Calculated volume per atom and formation energy of crystals that contain aluminium

I calculated the volume per atom and formation energy of 12 crystals that contain aluminium with PBE, using GPAW, and put the results in the table below. The mean atomic mass column comes straight from the chemical formula, not from the calculations.

| crystal | structure | volume per atom (Å³) | mean atomic mass (u) | formation energy (eV/atom) |
|---|---|---|---|---|
| AlCuF4 | R-3m | 10.96 | 28 | -2.272 |
| TiAl12 | Im-3 | 17.20 | 29 | -0.078 |
| AlBAsN | P3m1 | 12.64 | 32 | -0.522 |
| La2Al8Fe | P4/mmm | 20.05 | 50 | -0.303 |
| NbAlCoCu | P4mm | 13.51 | 61 | -0.253 |
| Al3CoNiIr | P4mm | 12.59 | 65 | -0.707 |
| Al2CuAg2 | C2/m | 15.65 | 67 | -0.065 |
| AlGa4SbAs4 | Cm | 25.01 | 73 | -0.324 |
| AlGa3SbAs3 | P3m1 | 25.36 | 73 | -0.295 |
| AlGaSbAs | Pm | 26.79 | 73 | -0.257 |
| Al3GaSb4 | P3m1 | 30.01 | 80 | -0.164 |
| AlGa3In2Sb6 | Cm | 31.97 | 100 | -0.143 |

AlGa3In2Sb6 has the largest volume per atom in the table at 31.97 Å³, and AlCuF4 has the smallest volume per atom at 10.96 Å³. In general, the mean atomic mass and the volume per atom go up together here. Where the mean atomic mass is higher, the volume per atom tends to be larger too. I'd point to Al3CoNiIr and TiAl12 as one exception. The mean atomic mass is 65 u for Al3CoNiIr and 29 u for TiAl12, while the volume per atom is 12.59 Å³ for Al3CoNiIr and 17.20 Å³ for TiAl12, so the volume per atom of Al3CoNiIr is smaller despite its higher mean atomic mass. Al2CuAg2 and La2Al8Fe break the trend as well. Al2CuAg2 has the higher mean atomic mass of the two (67 u vs. 50 u), but its volume per atom of 15.65 Å³ is smaller than the 20.05 Å³ I get for La2Al8Fe. I get a mean volume per atom of 27.83 Å³ for the 5 crystals that contain gallium and 14.66 Å³ for all others. With PBE, volumes are usually a bit larger than measured and densities correspondingly a bit lower.